We calculated the density of states near the Fermi level, change in volume per atom and distance to the site's neighbours of 12 point defects in crystals that contain molybdenum using rev-vdW-DF2 as implemented in Quantum ESPRESSO, and the results are collected in the following table.

| crystal | crystal structure | defect | DOS within 0.4 eV of the Fermi level (states/eV per atom) | change in volume (%) | mean distance to neighbours (Å) |
|---|---|---|---|---|---|
| TiMoTe4 | P-6m2 | 6.25% Sb | 0.6 | -0.6 | 2.76 |
| Nb3CrMoN5 | P3m1 | 20% S | 0.6 | 8.1 | 2.49 |
| TaMo3S8 | P-6m2 | Cl-doped, cell of 36 atoms | 0.3 | -0.4 | 2.51 |
| TiMoSe2S2 | P3m1 | 25% As | 0.5 | 0.6 | 2.56 |
| ZrMoTe4 | P-6m2 | 6.25% Br | 0.5 | -0.6 | 2.65 |
| TaMoTeSe3 | P3m1 | P-doped, cell of 24 atoms | 0.4 | -0.4 | 2.43 |
| NbMoSe4 | P-6m2 | 25% Sb | 0.8 | 1.8 | 2.83 |
| TiMoSe4 | P-6m2 | 25% Nb | 0.4 | 0.1 | 2.58 |
| MoSi2C3 | P3m1 | 25% In | 0.4 | 7.9 | 2.18 |
| Ta3MoSe8 | Cm | 6.25% P | 0.6 | -0.6 | 2.45 |
| TiMoS4 | P-6m2 | 11.1% Nb | 0.3 | 0.2 | 2.44 |
| TiMoTe2S2 | P-6m2 | 25% Bi | 0.6 | 7.0 | 2.73 |

The distance to the site's neighbours of Nb3CrMoN5 with 20% S (2.49 Å) is close to that of Cl-doped TaMo3S8 (2.51 Å), yet the two differ markedly in change in volume per atom, with 8.1 % against -0.4 %. In this set of crystals, knowing the distance to the site's neighbours gives little indication of the change in volume per atom. A mean change in volume per atom of -0.5 % is found for the 3 crystals that contain tantalum, against 2.7 % for the remaining crystals.